We ran PBE calculations in CP2K for 19 crystals of space group Fm-3m. The table shows the resulting maximum atomic spin moments. Note on the mass column: these values come from the formulas, not from the calculations.

```
crystal    max. spin moment of an atom (μB)  mean atomic mass (u)
Na6MnCl8                              4.831                    32
Li6MnCl8                              4.803                    25
Ba2MnMoO6                             4.794                    52
Mg7Mn                                 4.342                    28
Cs3FeF6                               4.309                    57
MnFeNi6                               3.525                    58
Mg7V                                  3.498                    28
FeNi6Pt                               3.186                    75
Cs3CoF6                               3.182                    57
Fe8CN                                 3.071                    47
MnPd6O8                               3.037                    55
BaCaMn2O6                             2.790                    38
La2HfCoO6                             2.632                    61
K2ReCl6                               2.530                    53
ZrFePb2O6                             1.675                    66
Ba2ZnOsO6                             1.301                    63
Cs3CeF6                               1.035                    65
Ti3Nb                                 0.903                    59
Ni7Pt                                 0.744                    76
```

A higher mean atomic mass mostly goes with a smaller maximum atomic spin moment here. MnFeNi6 and BaCaMn2O6 go against this tendency. MnFeNi6 has the higher mean atomic mass (58 u against 38 u), but its maximum atomic spin moment is larger (3.525 μB against 2.790 μB). The 7 crystals that contain manganese have a mean maximum atomic spin moment of 4.017 μB. The others average 2.339 μB. The largest maximum atomic spin moment in the table belongs to Na6MnCl8, at 4.831 μB. The smallest belongs to Ni7Pt, at 0.744 μB.